### The lattice parameter a and c/a ratio of crystals of the CdI2 type that contain sulfur

Here we collect calculated values of the lattice parameter a and c/a ratio for 6 crystals of the CdI2 type that contain sulfur. Every value comes from PBEsol calculations run in the unnamed code.

| crystal | a (Å) | c/a |
|---|---|---|
| TaS2 | 3.275 | 1.706 |
| TiS2 | 3.298 | 1.619 |
| HfS2 | 3.547 | 1.572 |
| ZrS2 | 3.578 | 1.548 |
| SnS2 | 3.626 | 1.537 |
| PtS2 | 3.560 | 1.232 |

There is a tendency, rather than a strict rule, for a larger c/a ratio to accompany a smaller lattice parameter a. One case running against this is ZrS2, whose c/a ratio (1.548) exceeds that of PtS2 (1.232) while its lattice parameter a (3.578 Å) is larger than that of PtS2 (3.560 Å).